Table of minimum optical phonon frequency, bulk modulus and density of states near the Fermi level for crystals that contain aluminium

All values of minimum optical phonon frequency, bulk modulus and density of states near the Fermi level in this table come from PBE calculations performed with VASP on 8 crystals that contain aluminium.

| crystal | structure | min. optical phonon at Γ (cm⁻¹) | bulk modulus (GPa) | DOS within 0.2 eV of the Fermi level (states/eV per atom) |
|---|---|---|---|---|
| AlIn | P4/mmm | 100.4 | 47 | 0.428 |
| SrAl2Ga2 | P-3m1 | 95.7 | 42 | 0.437 |
| Al3In | Cu3Au type | 78.5 | 59 | 0.465 |
| TaAl | WC type | 168.7 | 155 | 0.487 |
| Ta2AlCu | Pmmm | 74.6 | 169 | 0.522 |
| AlMo | Cmmm | 80.1 | 178 | 0.583 |
| AlMo3 | Fm-3m | 167.1 | 215 | 0.849 |
| AlRu2W | Heusler | 139.9 | 258 | 1.022 |

Crystals with a higher density of states near the Fermi level tend to have a higher bulk modulus as well. Compared with AlIn, SrAl2Ga2 has a higher density of states near the Fermi level (0.437 states/eV per atom vs. 0.428 states/eV per atom) and still a lower bulk modulus (42 GPa vs. 47 GPa), contrary to the trend. The lowest density of states near the Fermi level is found for AlIn (0.428 states/eV per atom), the highest density of states near the Fermi level for AlRu2W (1.022 states/eV per atom).